Listed are 11 crystals with the bcc structure with their density and volume per atom, as calculated with PBE in VASP 6.6.1.

```
crystal  density (g/cm³)  volume per atom (Å³)
H                   0.56                   3.0
B                   2.92                   6.2
Be                  1.91                   7.8
Ni                  8.88                  11.0
V                   6.29                  13.4
Zn                  7.02                  15.5
Nb                  8.52                  18.1
Cl                  2.76                  21.3
Te                  7.43                  28.5
Tl                 10.80                  31.4
Ho                  8.68                  31.5
```

A larger volume per atom generally goes with a higher density in this set. An exception: the volume per atom of Cl is larger than that of Ni (21.3 Å³ against 11.0 Å³), whereas its density is lower (2.76 g/cm³ against 8.88 g/cm³). Density follows from the mean atomic mass in u divided by the volume per atom in Å³. The factor 1.6605 converts this to g/cm³.